For 9 point defects in crystals that contain nitrogen, the maximum atomic spin moment and gap between filled and empty levels were calculated with optB88-vdW using SIESTA, and the results are given below. These calculations start from structures relaxed with another method, PBE.

| crystal | crystal structure | defect | max. spin moment of an atom (μB) | gap between filled and empty levels (eV) |
|---|---|---|---|---|
| Si3Ge3N8 | R3 | Si vacancy, cell of 27 atoms | 0.7 | 0.02 |
| AlBN2 | – | C-doped, sheet, cell of 32 atoms | 0.7 | 0.94 |
| GaIn3N4 | Pm | Ga vacancy, cell of 31 atoms | 0.6 | 0.14 |
| Si2N2O | Cmc2_1 | C-doped, cell of 30 atoms | 0.6 | 1.15 |
| ScAl2InN4 | Pm | Ge-doped, cell of 32 atoms | 0.4 | 0.07 |
| AlN | rock salt | Pb-doped, cell of 54 atoms | 0.3 | 0.00 |
| GaAlN2 | P-4m2 | N vacancy, cell of 31 atoms | 0.2 | 0.00 |
| Si3N4 | P6_3/m | N vacancy (site 1 of 2), cell of 41 atoms | 0.2 | 0.00 |
| ScN | rock salt | C interstitial, cell of 55 atoms | 0.0 | 0.00 |

In this table, gap between filled and empty levels and maximum atomic spin moment tend to rise together. The Ga vacancy in GaIn3N4 has a larger gap between filled and empty levels than the Si vacancy in Si3Ge3N8 (0.14 eV against 0.02 eV), yet its maximum atomic spin moment is smaller: 0.6 μB against 0.7 μB.